Computed heat capacity at 300 K and elastic constant C44 of crystals that contain tellurium

The heat capacity at 300 K and elastic constant C44 shown here for 10 crystals that contain tellurium were obtained by calculation, with PET-OMAD-S as the method and UPET as the program.

| crystal | isobaric heat capacity at 300 K (J/(K·mol of atoms)) | C44 (GPa) |
|---|---|---|
| Cd2TeSe (P-4m2) | 24.3 | 18.96 |
| AgInTe2 (I-42d) | 24.6 | 22.17 |
| Zn2CdTeS2 (P3m1) | 23.4 | 19.69 |
| SnPbTe2 (R-3m) | 26.8 | 42.82 |
| Cd3Te2S (I-4m2) | 24.1 | 19.16 |
| MgCd3Te4 (P-4m2) | 24.2 | 17.26 |
| MgTe (R3m) | 23.5 | 9.64 |
| Mg2TeS (P3m1) | 23.0 | 8.97 |
| SrAgTeF (P4/nmm) | 24.7 | 23.37 |
| MgZnBeTe3 (P3m1) | 23.1 | 15.76 |

As a rule, though not a strict one, the crystals with a higher heat capacity at 300 K are also those with a higher elastic constant C44. The tendency does not always hold. For MgCd3Te4 the heat capacity at 300 K is 24.2 J/(K·mol of atoms), for Zn2CdTeS2 it is 23.4 J/(K·mol of atoms). The elastic constant C44 of MgCd3Te4 is 17.26 GPa, which is lower than the 19.69 GPa of Zn2CdTeS2. The mean heat capacity at 300 K is 23.4 J/(K·mol of atoms) for the 4 crystals that contain magnesium and 24.6 J/(K·mol of atoms) for all the others. The heat capacity at 300 K spans from 23.0 J/(K·mol of atoms) for Mg2TeS up to 26.8 J/(K·mol of atoms) for SnPbTe2.